### Minimum direct gaps: values for crystals that contain selenium

The following entries cover 18 crystals that contain selenium. Their minimum direct gaps are calculated values, obtained with LDA in GPAW with local orbitals. The calculations start from structures relaxed beforehand with PBEsol. The mean atomic mass requires no calculation beyond the formula itself.

```
crystal            mean atomic mass (u)  minimum direct gap (eV)
CdPbSeS (R3m)                     107.7                     0.82
ZnPbSe2 (P3m1)                    107.6                     1.27
Ge2SnTe2Se (P3m1)                  99.7                     0.36
BeCd2PbSe4 (Pmm2)                  94.6                     1.05
In2CdSe4 (P-42m)                   94.0                     0.80
BeCd2HgSe4 (Pmm2)                  93.8                     0.29
MgPbSeS (R3m)                      85.6                     1.06
ZnCdSe2 (P3m1)                     83.9                     0.53
ZnBeCd2Se4 (Pmm2)                  76.9                     0.98
MgAg2SiSe4 (I-4)                   73.0                     0.93
ZnCd2SeS2 (I-4m2)                  72.2                     0.84
ZnCdSeS (R3m)                      72.2                     0.97
MgBeCd2Se4 (Pmm2)                  71.8                     1.25
MgCdSeS (R3m)                      61.9                     1.44
MgZnSe2 (P3m1)                     61.9                     1.45
BeCdSeS (R3m)                      58.1                     1.74
ZnBeSe2 (P3m1)                     58.1                     2.10
Al2In2SeS3 (Pm)                    57.3                     1.71
```

There is a general tendency for the minimum direct gap to be smaller in crystals with a higher mean atomic mass. One exception is ZnPbSe2: its mean atomic mass of 107.6 u is higher than the 72.2 u of ZnCd2SeS2, but its minimum direct gap, 1.27 eV, is larger than that of ZnCd2SeS2, 0.84 eV.